This file covers 6 crystals of space group P4mm. Their mean nearest-neighbour distance and density are results of calculations with SevenNet-0 in SevenNet, not measured values. The mean atomic mass is not a calculated result. It follows directly from the chemical formula.

\begin{tabular}{lrrr}
\hline
crystal & mean nearest-neighbour distance (Å) & mean atomic mass (u) & density (g/cm³) \\
\hline
ZrHfIr6B & 2.39 & 159 & 17.69 \\
BaSrZrTiO6 & 2.17 & 46 & 5.47 \\
Ta3VS10 & 2.29 & 65 & 3.27 \\
Al3CoPtRh & 2.56 & 73 & 9.13 \\
Re2WMoO12 & 1.84 & 53 & 6.19 \\
Al5Ni3CuIr & 2.52 & 57 & 7.37 \\
\hline
\end{tabular}

Of the crystals listed, Al3CoPtRh has the largest mean nearest-neighbour distance (2.56 Å) and Re2WMoO12 the smallest (1.84 Å). Across the table, the mean nearest-neighbour distance mostly rises with the mean atomic mass, though not in every case. ZrHfIr6B and Al3CoPtRh run against the tendency: with a mean atomic mass of 159 u against 73 u, ZrHfIr6B has the higher mean atomic mass, whereas its mean nearest-neighbour distance, 2.39 Å against 2.56 Å, is smaller.